Comparing volume per atom, band gap and density across crystals of two elements

The table below gives the volume per atom, band gap and density for 14 crystals of two elements. All numbers come from PBE+D2 calculations run in Quantum ESPRESSO.

```
crystal  structure  volume per atom (Å³)  band gap (eV)  density (g/cm³)
SrCl2     fluorite                29.167           5.23              3.0
CoAg       WC type                14.066           0.00              9.8
NiGe     CsCl type                12.684           0.00              8.6
NiPd       WC type                12.841           0.00             10.7
MnS      rock salt                15.606           0.00              4.6
SrF2      fluorite                16.180           7.00              4.3
CuI       wurtzite                26.263           1.32              6.0
TiN      rock salt                 9.529           0.00              5.4
MoSi2       I4/mmm                13.281           0.00              6.3
GaP       wurtzite                19.849           1.41              4.2
MoN        WC type                 9.923           0.00              9.2
ZrSi      P6_3/mmc                23.766           0.00              4.2
MnCl2    CdI2 type                22.664           1.67              3.1
Co2Te3         R-3                20.567           0.00              8.1
```

The volume per atom ranges from 9.529 Å³ for TiN to 29.167 Å³ for SrCl2. The columns for density and volume per atom show a trend. The volume per atom mostly decreases as the density increases. One exception can be seen when CoAg is compared with TiN. CoAg has the higher density, 9.8 g/cm³ against 5.4 g/cm³. But its volume per atom is larger, 14.066 Å³ against 9.529 Å³. CoAg has the larger volume per atom, but it is still denser than TiN. The reason is that its atoms are heavier on average. The mean atomic mass is 83.4 u for CoAg and 30.9 u for TiN. Density is mean atomic mass divided by volume per atom, so the heavier atoms decide it.